# Computed c-axis lattice thermal conductivity at 300 K and elastic constant C33 of crystals of space group P3m1

We calculated the c-axis lattice thermal conductivity at 300 K and elastic constant C33 of 16 crystals of space group P3m1. The method was PBEsol, and the program was VASP. The results are in the table.

| crystal | c-axis lattice thermal conductivity at 300 K (W/(m K)) | C33 (GPa) |
|---|---|---|
| B2PN | 57.35 | 664.78 |
| ScAlInN3 | 7.63 | 439.05 |
| AlGa2N3 | 93.92 | 406.95 |
| ScAl2N3 | 46.37 | 374.17 |
| MgGeN2 | 39.86 | 281.25 |
| Sc2InN3 | 23.59 | 230.85 |
| Si11Ge | 30.51 | 207.59 |
| GaB2Sb3 | 16.77 | 175.98 |
| LuCuS2 | 5.41 | 160.03 |
| Ga2InP3 | 30.20 | 158.09 |
| Al2InP3 | 17.43 | 152.17 |
| Al3SbP2 | 13.64 | 142.91 |
| ZnBeTeSe | 17.28 | 137.34 |
| MgBeSe2 | 12.20 | 130.40 |
| Mg2Zn2TeS3 | 3.06 | 106.48 |
| Cd2HgTe3 | 2.21 | 67.06 |

AlGa2N3 had the highest c-axis lattice thermal conductivity at 300 K in the table, 93.92 W/(m K). Cd2HgTe3 had the lowest, 2.21 W/(m K). We saw a tendency in the table. Where the c-axis lattice thermal conductivity at 300 K was higher, the elastic constant C33 was mostly higher too.

Ga2InP3 went against this. Its c-axis lattice thermal conductivity at 300 K was higher than that of ScAlInN3 (30.20 W/(m K) against 7.63 W/(m K)). Yet its elastic constant C33 was lower: 158.09 GPa against 439.05 GPa. The mean c-axis lattice thermal conductivity at 300 K was 44.79 W/(m K) for the 6 crystals that contain nitrogen. It was 14.87 W/(m K) for all other crystals.